## Computed minimum optical phonon frequency, maximum zone-centre phonon frequency without LO shift, Poisson's ratio and refractive index across crystals of two elements

For each of 13 crystals of two elements, the minimum optical phonon frequency, maximum zone-centre phonon frequency without LO shift, Poisson's ratio and refractive index were calculated with PBEsol, using Quantum ESPRESSO 7.5, and are entered in the table.

```
crystal     structure  min. optical phonon at Γ (cm⁻¹)  max. phonon at Γ, no LO shift (cm⁻¹)  Poisson's ratio  long-wavelength refractive index
MgS          wurtzite                            85.04                                 337.3            0.361                              2.04
BeS          wurtzite                           156.45                                 610.8            0.227                              2.32
ZnS          wurtzite                            68.45                                 339.4            0.313                              2.45
MgF2           rutile                            84.14                                 500.3            0.280                              1.43
La2O3           P-3m1                           104.56                                 440.5            0.342                              2.20
K2Se     antifluorite                           121.16                                 124.8            0.290                              1.83
ZnF2           rutile                            57.97                                 507.7            0.358                              1.61
SrBr2        fluorite                           107.29                                 113.3            0.337                              1.85
Ga2O3            R-3c                           152.44                                 672.8            0.311                              2.10
AlH3             R-3c                           286.34                                1934.2            0.056                              2.26
Al2O3            C2/m                           185.51                                 821.3            0.275                              1.78
ZrO2           P2_1/c                           107.34                                 737.6            0.286                              2.30
Li2O     antifluorite                           442.86                                 534.2            0.168                              1.71
```

No clear trend links the refractive index to the maximum zone-centre phonon frequency without LO shift here. For MgS and ZnS the maximum zone-centre phonon frequency without LO shift is almost equal (337.3 cm⁻¹, 339.4 cm⁻¹), while the refractive index is 2.04 for the first and 2.45 for the second. Split by whether they contain sulfur: 3 crystals do, with a mean refractive index of 2.27, and the rest average 1.91.